The density, volume per atom and band gap of 11 crystals of three elements were calculated with r2SCAN in the unnamed plane-wave code and are gathered in the table that follows. Unlike the other columns, the mean atomic mass comes from the formula alone and not from the calculations.

| crystal | mean atomic mass (u) | density (g/cm³) | volume per atom (Å³) | band gap (eV) |
|---|---|---|---|---|
| Ge3Se2S (C2/m) | 68 | 5.3 | 21.338 | 0.000 |
| WMoC (Pmn2_1) | 97 | 13.0 | 12.411 | 0.000 |
| Hf6C5N (C2/m) | 95 | 12.8 | 12.352 | 0.000 |
| Ga7Sb6As (R3m) | 92 | 5.5 | 27.971 | 0.000 |
| AlIn3P4 (P3m1) | 62 | 4.2 | 24.385 | 1.530 |
| Cd4Te3Se (Pm) | 114 | 5.6 | 33.587 | 0.933 |
| AlIn3N4 (Cm) | 53 | 6.3 | 14.175 | 0.733 |
| BaW2Se6 (C2/m) | 109 | 6.3 | 28.698 | 0.657 |
| Hg4Te3Se (P-43m) | 158 | 7.7 | 33.984 | 0.000 |
| BaTiO3 (P2_1/m) | 47 | 4.4 | 17.778 | 4.402 |
| Sr6SnO8 (Fm-3m) | 51 | 4.9 | 17.351 | 2.908 |

The band gap and the density largely move against each other, and a lower density is found mostly among the crystals whose band gap is larger. Among the crystals that break the pattern are AlIn3N4 and Ge3Se2S, where a larger band gap for AlIn3N4 (0.733 eV against 0.000 eV) goes with a higher density (6.3 g/cm³ against 5.3 g/cm³).